The table below lists effective electron mass, volume per atom and effective hole mass for 14 crystals that contain vanadium, all calculated with PBEsol in VASP.

| crystal | electron mass (mₑ) | volume per atom (Å³) | hole mass (mₑ) |
|---|---|---|---|
| VZn3N3 (P6_3/mmc) | 0.1 | 11.8 | 0.15 |
| VCoSi (half-Heusler) | 0.3 | 12.9 | 0.67 |
| Nb3VFe4Sb4 (P-43m) | 0.4 | 16.7 | 0.95 |
| VFeSb (half-Heusler) | 0.5 | 15.6 | 1.06 |
| Na3VSe4 (I-43m) | 0.6 | 23.9 | 0.49 |
| VInC2 (R3m) | 0.7 | 13.6 | 0.80 |
| V2WO8 (Cmm2) | 0.7 | 12.7 | 1.86 |
| TaVCu6Se8 (P-4m2) | 1.3 | 21.5 | 0.57 |
| VAlO4 (P-42_1m) | 1.4 | 9.6 | 2.67 |
| V2Cd2O7 (C2/m) | 1.4 | 14.0 | 1.97 |
| Li4TaNbVBiO12 (R3) | 1.7 | 10.4 | 2.06 |
| YV2BiO8 (I-4) | 2.2 | 12.1 | 1.47 |
| V2ZnCdO7 (C2/m) | 2.8 | 12.9 | 2.27 |
| BaV2Ni2O8 (R-3) | 4.4 | 12.2 | 3.68 |

Of all entries, BaV2Ni2O8 shows the largest effective electron mass, 4.4 mₑ, and VZn3N3 the smallest, 0.1 mₑ. There is a tendency for effective hole mass and effective electron mass to rise together: where the effective hole mass is larger, the effective electron mass is usually larger too. Against the tendency, VFeSb and TaVCu6Se8 stand the other way round in effective electron mass: VFeSb has the larger effective hole mass (1.06 mₑ vs. 0.57 mₑ), but an effective electron mass of 0.5 mₑ, which is smaller than 1.3 mₑ. Averaged over the 7 crystals that contain oxygen, the effective electron mass is 2.1 mₑ, compared with 0.6 mₑ for the rest.